This screening covers 10 crystals of four elements. For each crystal, the formation energy and minimum direct gap were computed at the PBE level using GPAW.

```
crystal     structure  formation energy (eV/atom)  minimum direct gap (eV)
KNaH2Se2           Pm                      -0.617                    2.283
Ba2HgB2O6        R-3m                      -2.238                    1.555
TiSnPb2O6         R3m                      -1.813                    2.573
Cs2ScInF6       Fm-3m                      -3.057                    4.336
Na2SbH2Br          Pm                      -0.479                    0.914
Zn2Cd2HgS5         Cm                      -0.616                    0.899
CuAgHgI4         P222                      -0.388                    0.648
CsKTeCl6        F-43m                      -1.336                    2.833
CaZnI2F2         R-3m                      -1.728                    3.094
Mg2ZnCdO4      P4/mmm                      -1.807                    2.072
```

Minimum direct gap and formation energy tend to move in opposite directions. Where the minimum direct gap is larger, the formation energy is usually lower. An example against the trend is CsKTeCl6. Its minimum direct gap of 2.833 eV exceeds the 1.555 eV of Ba2HgB2O6. Its formation energy of -1.336 eV/atom is nonetheless higher than that of Ba2HgB2O6, which is -2.238 eV/atom. Splitting the table helps here. The 3 crystals that contain oxygen average -1.953 eV/atom in formation energy, and the rest average -1.174 eV/atom.